### Calculated volume per atom and density of crystals of space group R3m

Here we compare 17 crystals of space group R3m in terms of their volume per atom and density. The values were computed with GFN1-xTB, using tblite 0.8.0. The mean atomic mass column needs no calculation, since it is fixed by the formula of each crystal.

| crystal | mean atomic mass (u) | volume per atom (Å³) | density (g/cm³) |
|---|---|---|---|
| HfTi4C2N3 | 43.6 | 9.8 | 7.413 |
| Si2PbN4 | 45.6 | 10.8 | 7.032 |
| Si6SnC7 | 26.5 | 11.5 | 3.814 |
| TaSi4C5 | 35.3 | 11.8 | 4.972 |
| Ge3C2 | 48.4 | 15.4 | 5.224 |
| Al3BAs4 | 48.9 | 19.6 | 4.155 |
| Al3In2As4N | 62.4 | 21.6 | 4.796 |
| Al7As6P | 47.8 | 21.6 | 3.673 |
| Al3Ga4As6P | 60.0 | 22.8 | 4.373 |
| Si3Ge2 | 45.9 | 22.9 | 3.331 |
| Ga3SbP4 | 56.9 | 23.6 | 4.001 |
| Al2In2AsP3 | 56.4 | 24.0 | 3.900 |
| Ga7SbAs6 | 75.7 | 24.8 | 5.065 |
| GaIn4P5 | 68.4 | 25.6 | 4.437 |
| GaIn6As6N | 87.3 | 25.8 | 5.620 |
| In4SbP3 | 84.2 | 28.2 | 4.952 |
| GeSn | 95.7 | 28.5 | 5.573 |

The mean atomic mass and the volume per atom broadly go together: where the mean atomic mass is higher, the volume per atom is usually larger as well. A counterexample is provided by Al3BAs4 and Si3Ge2. With a mean atomic mass of 48.9 u, Al3BAs4 lies above Si3Ge2 at 45.9 u, but its volume per atom, at 19.6 Å³, is smaller than the 22.9 Å³ found for Si3Ge2. Likewise, Al3In2As4N and Al2In2AsP3 do not follow the general pattern: the mean atomic mass is higher for Al3In2As4N (62.4 u) than for Al2In2AsP3 (56.4 u), while the volume per atom is smaller for Al3In2As4N (21.6 Å³) than for Al2In2AsP3 (24.0 Å³). Although Si2PbN4 and Si3Ge2 share nearly the same mean atomic mass (45.6 u versus 45.9 u), they differ clearly in volume per atom, at 10.8 Å³ and 22.9 Å³. Calculations of this kind do not tell us whether all of these crystals can be made, and some of them exist only on paper.